# Crystals of space group P4_2/mmc: maximum zone-centre phonon frequency without LO shift and lattice parameter c

Calculations with the unnamed code at the r2SCAN level have now been completed for 6 crystals of space group P4_2/mmc, and the table gives their maximum zone-centre phonon frequency without LO shift and lattice parameter c.

| crystal | max. phonon at Γ, no LO shift (cm⁻¹) | c (Å) |
|---|---|---|
| NiO | 705 | 4.96 |
| PtO | 641 | 5.28 |
| PdO | 606 | 5.37 |
| PtTe | 216 | 6.81 |
| LiPbP | 589 | 7.07 |
| LiPbAs | 530 | 7.08 |

Among these crystals, NiO has the highest maximum zone-centre phonon frequency without LO shift (705 cm⁻¹) and PtTe the lowest (216 cm⁻¹). In general, the lattice parameter c is smaller where the maximum zone-centre phonon frequency without LO shift is higher, with some exceptions. For LiPbP and PtTe, things go the other way: LiPbP leads in maximum zone-centre phonon frequency without LO shift with 589 cm⁻¹ against 216 cm⁻¹, but its lattice parameter c is larger, at 7.07 Å compared with 6.81 Å. For the rest of the table the mean maximum zone-centre phonon frequency without LO shift is 445 cm⁻¹, whereas the 3 crystals that contain oxygen average 651 cm⁻¹. Going down the group in NiO 705 cm⁻¹, PdO 606 cm⁻¹, PtO 641 cm⁻¹, the maximum zone-centre phonon frequency without LO shift does not change in one direction only.